Using SIESTA and PBEsol, we determined the work function and density of states near the Fermi level of 9 films with (11-20) faces that contain nitrogen. The table summarizes these results. The crystal structures had been relaxed with r2SCAN before these calculations.

```
crystal,crystal structure,film,work function (eV),DOS within 0.2 eV of the Fermi level (states/eV per atom)
Ti2CN(11-20),R-3m,4.5 Å,3.59,0.416
HfTiNbN3(11-20),P3m1,4.6 Å,3.26,0.579
MgReN2(11-20),P6_3/mmc,7.2 Å,3.87,0.495
TiAlN2(11-20),R-3m,8.7 Å,3.70,0.437
VMoN2(11-20),P-6m2,4.2 Å,3.80,0.750
Ba2N(11-20),R-3m,11.8 Å,0.47,0.420
HfTaN2(11-20),P-6m2,6.0 Å,3.65,0.438
Hf2CN(11-20),R-3m,8.1 Å,2.93,0.321
ScTaN2(11-20),P6_3/mmc,7.6 Å,3.03,0.402
```

Crystals with a larger work function mostly showed a higher density of states near the Fermi level as well. One deviation concerned TiAlN2(11-20) and HfTiNbN3(11-20). Although TiAlN2(11-20) had the larger work function, with 3.70 eV against 3.26 eV, its density of states near the Fermi level (0.437 states/eV per atom) was lower than that of HfTiNbN3(11-20) (0.579 states/eV per atom). The extremes of the work function were 3.87 eV for MgReN2(11-20) and 0.47 eV for Ba2N(11-20).